Results for point defects in crystals that contain selenium: change in volume per atom and substitution energy

Listed below are 12 point defects in crystals that contain selenium with their change in volume per atom and substitution energy. All values were computed with PBE+D3(BJ) using VASP 6.6.1.

| crystal | crystal structure | defect | change in volume (%) | substitution energy (eV) |
|---|---|---|---|---|
| TaSn2Se6 | P-3m1 | Sc-doped, cell of 36 atoms | -1.0 | -2.55 |
| MoSnSe2S2 | P3m1 | Nb-doped, cell of 24 atoms | -0.8 | -2.38 |
| Ta2Se | P4/nmm | Ti-doped, cell of 24 atoms | -0.5 | -1.13 |
| HfSeS | P2/m | Zr-doped, −3% biaxial strain in the (100) plane, cell of 24 atoms | 0.0 | 0.10 |
| BiSb3Te3Se3 | R3m | Zn-doped, cell of 30 atoms | -1.8 | 0.30 |
| TeSe | P3_221 | I-doped, +1.6% biaxial strain in the (0001) plane, cell of 24 atoms | 1.5 | 0.43 |
| W3MoSe6S2 | P3m1 | Cl-doped, cell of 36 atoms | 0.0 | 1.17 |
| PtSnSe3S | P3m1 | Sb-doped, cell of 24 atoms | 0.5 | 1.25 |
| Sb4Te3Se3 | P-1 | Bi-doped, cell of 30 atoms | 0.6 | 1.33 |
| WSe2 | P6_3/mmc | Bi-doped, +2.4% biaxial strain in the (0001) plane, cell of 24 atoms | 1.5 | 2.35 |
| Al4TeSe2S | P3m1 | Sb-doped, cell of 32 atoms | 0.6 | 2.53 |
| WMo3Se2S6 | Cm | Bi-doped, cell of 24 atoms | 5.1 | 6.12 |

No crystal in the table exceeds the substitution energy of Bi-doped WMo3Se2S6, which is 6.12 eV. None falls below that of Sc-doped TaSn2Se6, which is -2.55 eV. The change in volume per atom and the substitution energy broadly increase together across the table. Nb-doped MoSnSe2S2 and Zn-doped BiSb3Te3Se3 depart from this. Nb-doped MoSnSe2S2 has the larger change in volume per atom (-0.8 % against -1.8 %), yet its substitution energy is lower (-2.38 eV against 0.30 eV). The energies refer to neutral defects, with the pure elements as the source and sink of atoms.